Calculated outward shift of the neighbours, maximum shift of a host atom and defect formation energy are given for 18 point defects in crystals that contain sulfur, using MACE-MPA-0 as implemented in MACE 0.3.16.

| crystal | crystal structure | defect | mean outward shift of neighbours (Å) | max. shift of a host atom (Å) | defect formation energy (eV) |
|---|---|---|---|---|---|
| Al2CdS4 | I-4 | Al vacancy (site 1 of 2), cell of 34 atoms | -0.60 | 0.90 | 5.319 |
| Na6LiAgS4 | C2/m | Na vacancy (4-fold site), cell of 23 atoms | 0.20 | 0.49 | 2.256 |
| Hf2Te3S3 | – | Hf vacancy (7-fold site), sheet, cell of 31 atoms | -0.23 | 0.91 | 4.294 |
| Hg6Te3Se2S | P3m1 | S-on-Se antisite (site 2 of 2), cell of 36 atoms | -0.09 | 0.09 | 0.244 |
| Zn2SeS | P-4m2 | Zn vacancy, cell of 31 atoms | -0.09 | 0.20 | 2.676 |
| Ga2SeS | – | Se-on-S antisite, sheet, cell of 48 atoms | -0.02 | 0.11 | 0.083 |
| Zr3Se2S4 | – | Zr vacancy (site 2 of 2), sheet, cell of 26 atoms | 0.01 | 0.29 | 7.646 |
| Zn2HgS3 | P6_3mc | Hg-on-S antisite (next to 4 Zn), cell of 36 atoms | 0.41 | 0.47 | 3.054 |
| ZnCo2S4 | spinel | S-on-Co antisite, cell of 28 atoms | 0.10 | 0.10 | 2.736 |
| TaS2 | – | S vacancy, sheet, cell of 35 atoms | 0.41 | 0.43 | 2.537 |
| Zn4SeS3 | P3m1 | S vacancy (site 1 of 3), cell of 31 atoms | -0.18 | 0.79 | 3.934 |
| HfSeS | – | Se-on-S antisite (site 1 of 3), sheet, cell of 27 atoms | 0.02 | 0.03 | 0.300 |
| Mg3Cd3Se2S4 | Cm | S vacancy (site 4 of 4), cell of 35 atoms | -0.06 | 1.31 | 2.383 |
| Pb2SeS | R-3m | Se-on-Pb antisite, cell of 28 atoms | 0.07 | 0.16 | 2.074 |
| MoS2 | – | Mo-on-S antisite, sheet, cell of 36 atoms | 0.02 | 0.08 | 3.101 |
| ZnIn2S4 | spinel | Zn-on-In antisite, cell of 28 atoms | -0.08 | 0.09 | 0.680 |
| ZrSiS | Cmme | Si-on-S antisite, +1.6% biaxial strain in the (110) plane, cell of 24 atoms | 0.00 | 0.06 | 2.565 |
| AlGaAg2S4 | I-4 | Al-on-Ga antisite, cell of 32 atoms | -0.03 | 0.04 | -0.979 |

We see no systematic dependence of maximum shift of a host atom on outward shift of the neighbours here. Only neutral defects are treated, and each energy refers to exchange of atoms with the pure elements.